Crystals of space group R3m and their minimum optical phonon frequency and elastic constant C33

For 8 crystals of space group R3m, the minimum optical phonon frequency and elastic constant C33 were calculated with GFN1-xTB using tblite 0.8.0 and are given below.

\begin{tabular}{lrr}
\hline
crystal & min. optical phonon at Γ (cm⁻¹) & C33 (GPa) \\
\hline
Al2In3As3P2 & 17 & 99.5 \\
Si3Ge6Sn5 & 20 & 101.7 \\
Al2GaIn4P7 & 30 & 124.2 \\
Ga2In3AsP4 & 36 & 127.0 \\
Al2Ga2BP5 & 60 & 165.1 \\
TiSi3C4 & 112 & 331.8 \\
B4As2PN & 110 & 436.4 \\
B4P3N & 162 & 456.1 \\
\hline
\end{tabular}

- Among the crystals listed, B4P3N has the highest minimum optical phonon frequency, at 162 cm⁻¹, and Al2In3As3P2 the lowest, at 17 cm⁻¹.
- In most cases, the minimum optical phonon frequency is higher where the elastic constant C33 is higher.
- The tendency is not followed by B4As2PN and TiSi3C4. Although the elastic constant C33 of B4As2PN is higher (436.4 GPa against 331.8 GPa), its minimum optical phonon frequency is lower than that of TiSi3C4 (110 cm⁻¹ against 112 cm⁻¹).